**Table of maximum atomic spin moment and band gap on the k-point mesh for crystals of space group C2/m**

I calculated the maximum atomic spin moment and band gap on the k-point mesh of 13 crystals of space group C2/m with r2SCAN, using VASP 6.6.1, and put the results in the table below. The structures were relaxed beforehand with PBE+U, not with the method used for these values. Gaps under 0.1 eV are given as zero. The average atomic mass is fixed by the formula, so it doesn't depend on the calculations.

```
crystal       max. spin moment of an atom (μB)  gap on the k-point mesh (eV)  mean atomic mass (u)
CrCuPbO4                                  2.81                          0.00                  55.2
Fe2Ge2O7                                  4.13                          1.83                  33.5
Rb2Nb4Mn2O13                              4.51                          1.36                  41.0
KNa7Mn2O6                                 4.27                          0.28                  25.4
Na3Ni2SbO6                                1.66                          2.27                  33.7
CrFe2CoO6                                 4.02                          0.22                  31.9
V2Ni2Au2O11                               0.98                          0.00                  46.4
KMnCu2F7                                  4.32                          0.00                  32.2
CsCoTe2O8                                 3.06                          0.86                  47.9
Li2Zr2MnF14                               2.93                          0.00                  27.2
Rb4Fe2NiO6                                2.73                          1.44                  46.8
CoWPb2O6                                  2.69                          0.00                  75.3
LaMn6CoO12                                3.91                          0.00                  36.0
```

Rb4Fe2NiO6 and CoWPb2O6 are a good example that a similar maximum atomic spin moment doesn't mean a similar band gap on the k-point mesh. The maximum atomic spin moment values are 2.73 μB and 2.69 μB, the band gap on the k-point mesh values 1.44 eV and 0.00 eV. I can't see any clear relation between the maximum atomic spin moment and the band gap on the k-point mesh in this table. The mean band gap on the k-point mesh is 1.24 eV among the 3 crystals that contain nickel, against 0.46 eV among those that don't.